Longitudinal speed of sound, formation energy and Young's modulus of crystals that contain zinc

For this exercise I calculated the longitudinal speed of sound, formation energy and Young's modulus of 10 crystals that contain zinc with PBEsol, running GPAW, and collected the results in the table below.

<table>
<tr><th>crystal</th><th>longitudinal speed of sound (km/s)</th><th>formation energy (eV/atom)</th><th>Young's modulus (GPa)</th></tr>
<tr><td>ZnGeSb2 (I-42d)</td><td>3.992</td><td>0.02</td><td>71.53</td></tr>
<tr><td>ZnIn2Se4 (P-42m)</td><td>3.476</td><td>-0.56</td><td>52.25</td></tr>
<tr><td>ZnBeTeS (Cm)</td><td>4.959</td><td>-0.60</td><td>94.33</td></tr>
<tr><td>ZnCdSe2 (P3m1)</td><td>3.885</td><td>-0.59</td><td>53.65</td></tr>
<tr><td>Lu2ZnS4 (spinel)</td><td>4.507</td><td>-1.69</td><td>85.54</td></tr>
<tr><td>ZnSiAsP (I2_12_12_1)</td><td>6.013</td><td>-0.23</td><td>123.66</td></tr>
<tr><td>ZnCd3Te3S (Amm2)</td><td>3.387</td><td>-0.39</td><td>41.65</td></tr>
<tr><td>V2ZnCdO7 (C2)</td><td>5.402</td><td>-1.95</td><td>67.11</td></tr>
<tr><td>MnZn2Au (P4/mmm)</td><td>4.197</td><td>-0.05</td><td>123.66</td></tr>
<tr><td>ZnCd3TeSe2S (Amm2)</td><td>3.625</td><td>-0.49</td><td>45.32</td></tr>
</table>

As a rule, where the Young's modulus is higher, the longitudinal speed of sound is higher too. Compare MnZn2Au with V2ZnCdO7: with Young's modulus values of 123.66 GPa and 67.11 GPa, the Young's modulus of MnZn2Au is higher. Its longitudinal speed of sound, however, is lower, at 4.197 km/s against 5.402 km/s. The longitudinal speed of sound ranges from 3.387 km/s for ZnCd3Te3S up to 6.013 km/s for ZnSiAsP.